### Crystals of space group Cmc2_1: minimum direct gaps

Below you'll find the minimum direct gaps of 14 crystals of space group Cmc2_1. Everything was calculated in VASP 6.6.1 at the HSE06 level. The structures themselves were relaxed beforehand with r2SCAN. The mean atomic mass follows directly from the chemical formula, so no calculation was needed for it. Calculations like these don't tell us whether all of these crystals can actually be made. Some of them exist only on paper.

```
crystal    minimum direct gap (eV)  mean atomic mass (u)
CdHg2SeS2                    0.846                   109
BaSrHgP2                     1.042                    97
BaSrCdP2                     1.595                    80
LaTaO4                       4.951                    64
ScIn2N3                      2.692                    53
Mg2CdSeS2                    3.418                    51
Al3As2P                      2.758                    44
Cu2SiS3                      2.665                    42
B3SbP2                       1.258                    36
MgZn2O3                      3.145                    34
MgZrTiO5                     5.101                    30
Li2SnO3                      3.764                    30
Al2O3                        6.067                    20
Li2SiO3                      7.534                    15
```

Crystals with a higher mean atomic mass mostly have a smaller minimum direct gap. LaTaO4 and B3SbP2 don't follow the trend. The mean atomic mass of LaTaO4 is 64 u, that of B3SbP2 36 u, yet LaTaO4 has the larger minimum direct gap: 4.951 eV against 1.258 eV. Li2SiO3 has the largest minimum direct gap here, 7.534 eV. At the other end is CdHg2SeS2, with 0.846 eV. Take the 6 crystals that contain oxygen: mean minimum direct gap 5.094 eV. The others: mean minimum direct gap 2.034 eV.